In this exercise we examine 11 films that contain tin. The table reports their mean nearest-neighbour distance and surface energy, each calculated with PBEsol as implemented in the unnamed plane-wave code.

```
crystal            crystal structure    film  mean nearest-neighbour distance (Å)  surface energy (J/m²)
YSn3(111)                 Cu3Au type   8.1 Å                                 3.18                    0.5
Ge2SnTe2Se(010)                   Cm   6.3 Å                                 2.65                    0.4
Sn4As3(10-11)                   R-3m  10.6 Å                                 2.74                    0.6
Mg3Sn(0001)                 P6_3/mmc  10.3 Å                                 3.10                    0.5
SnSiO4(001)                  P-42_1m  11.9 Å                                 1.85                    2.5
Cu2SnTe3(010)                   Imm2  19.3 Å                                 2.56                    0.3
Si3GeSn2C4(11-20)                R3m   3.4 Å                                 1.93                    1.1
Si3GeSnC3(11-20)                 R3m   6.7 Å                                 1.94                    1.2
Si3Ge2SnC2(11-20)               P3m1   9.0 Å                                 2.08                    0.8
GeSn5C4(11-20)                   R3m   7.5 Å                                 2.19                    1.2
GeSnTe2(11-20)                   R3m   4.3 Å                                 2.83                    0.3
```

A larger mean nearest-neighbour distance is generally accompanied by a lower surface energy in this table. One exception is YSn3(111). Its mean nearest-neighbour distance of 3.18 Å exceeds the 2.56 Å of Cu2SnTe3(010), while its surface energy, at 0.5 J/m², is higher than that of Cu2SnTe3(010), at 0.3 J/m². Among these crystals, YSn3(111) has the largest mean nearest-neighbour distance and SnSiO4(001) the smallest.